For 9 single layers, the minimum direct gap and mean nearest-neighbour distance given here were computed at the PBEsol level using the unnamed code.

```
crystal	minimum direct gap (eV)	mean nearest-neighbour distance (Å)
As2O3	4.35	1.802
Zr4BrN4Cl3	1.78	2.298
Sc6Te4Se4S	0.94	2.705
Sn2AsPCl2	1.52	2.405
Ga2Sb4Te9	0.28	2.849
Ga2SbAsTe3Se3	0.62	2.543
MgSnO2	3.12	2.046
ThTe3	0.75	2.981
CdSnO2	2.58	2.193
```

- The largest mean nearest-neighbour distance in the table belongs to ThTe3 (2.981 Å), and the smallest to As2O3 (1.802 Å).
- In general, the minimum direct gap falls as the mean nearest-neighbour distance rises, though not in every case.
- One departure concerns Sc6Te4Se4S and Ga2SbAsTe3Se3. The mean nearest-neighbour distance is 2.705 Å for Sc6Te4Se4S and 2.543 Å for Ga2SbAsTe3Se3, while the minimum direct gap is 0.94 eV and 0.62 eV respectively, so the minimum direct gap of Sc6Te4Se4S is larger despite the larger mean nearest-neighbour distance.